Table of density and volume per atom for crystals of space group Pmma

For 10 crystals of space group Pmma, I calculated the density and volume per atom with WC in SIESTA. The results are in the table below. The mean atomic mass is simply derived from the formula and is not a calculated result.

| crystal | density (g/cm³) | mean atomic mass (u) | volume per atom (Å³) |
|---|---|---|---|
| HgTe2I | 7.5 | 146 | 32.2 |
| AuTe2I | 8.0 | 145 | 30.2 |
| SiGe | 3.9 | 50 | 21.7 |
| Pb2SO | 8.9 | 116 | 21.5 |
| Sr2SO | 4.3 | 56 | 21.5 |
| ZrTiGe2 | 6.8 | 71 | 17.5 |
| HfTiSiGe | 8.2 | 82 | 16.5 |
| AlAg | 6.8 | 67 | 16.5 |
| Si3C | 2.6 | 24 | 15.3 |
| TiWO4 | 7.2 | 49 | 11.3 |

- At 8.9 g/cm³, the density of Pb2SO is the highest in the table. That of Si3C, at 2.6 g/cm³, is the lowest.
- There is a general tendency for the mean atomic mass to be higher where the density is higher.
- For Pb2SO and HgTe2I the tendency is reversed. The density is 8.9 g/cm³ for Pb2SO and 7.5 g/cm³ for HgTe2I, while the mean atomic mass is 116 u and 146 u, so that the mean atomic mass of Pb2SO is lower despite its higher density.
- The explanation for HgTe2I being less dense than Pb2SO, despite its heavier atoms, is the volume per atom: 32.2 Å³ for HgTe2I and 21.5 Å³ for Pb2SO.
- Of the crystals in the table, 3 contain silicon. Their mean density is 4.9 g/cm³, while that of the others is 7.1 g/cm³.